The table below lists the change in volume per atom, distance to the site's neighbours and substitution energy of 10 point defects in crystals that contain bismuth, all calculated with PBE in the unnamed plane-wave code.

| crystal | crystal structure | defect | change in volume (%) | mean distance to neighbours (Å) | substitution energy (eV) |
|---|---|---|---|---|---|
| ScBiO3 | R3c | Mn-doped, cell of 30 atoms | -1.333 | 2.08 | 4.962 |
| Ca2NbBiO6 | Amm2 | W-doped, cell of 40 atoms | -0.089 | 1.83 | 2.951 |
| LuScPt2Bi2 | R3m | Ag-doped, cell of 24 atoms | 1.316 | 2.93 | 2.191 |
| BiPO5 | Cc | Ge-doped, cell of 42 atoms | -1.418 | 2.33 | 1.498 |
| AlInBiAs | R3m | Si-doped, cell of 28 atoms | -0.279 | 2.57 | 1.306 |
| Li2MgBi | P4/mmm | Pb-doped, cell of 32 atoms | -0.012 | 3.11 | 0.677 |
| Tl6BiSb5 | P-4m2 | Pb-doped, cell of 24 atoms | 1.022 | 3.00 | 0.074 |
| Ge2BiSb3Te8 | P1 | Ga-doped, cell of 28 atoms | 0.488 | 3.01 | -0.296 |
| AlGaBi2 | Cm | As-doped, cell of 24 atoms | -2.873 | 2.57 | -0.681 |
| La4BiSb3 | Pm-3m | Te-doped, cell of 32 atoms | -0.271 | 3.30 | -1.448 |

A tendency can be seen for the distance to the site's neighbours to be smaller in crystals whose substitution energy is higher. An exception to the tendency is found in Pb-doped Li2MgBi and As-doped AlGaBi2, where the substitution energy is higher for Pb-doped Li2MgBi (0.677 eV versus -0.681 eV) while the distance to the site's neighbours of Pb-doped Li2MgBi is larger (3.11 Å versus 2.57 Å). The 3 crystals that contain oxygen have a mean substitution energy of 3.137 eV, the others one of 0.260 eV.

In what follows, defects are neutral, and each energy assumes that atoms are exchanged with the pure elements.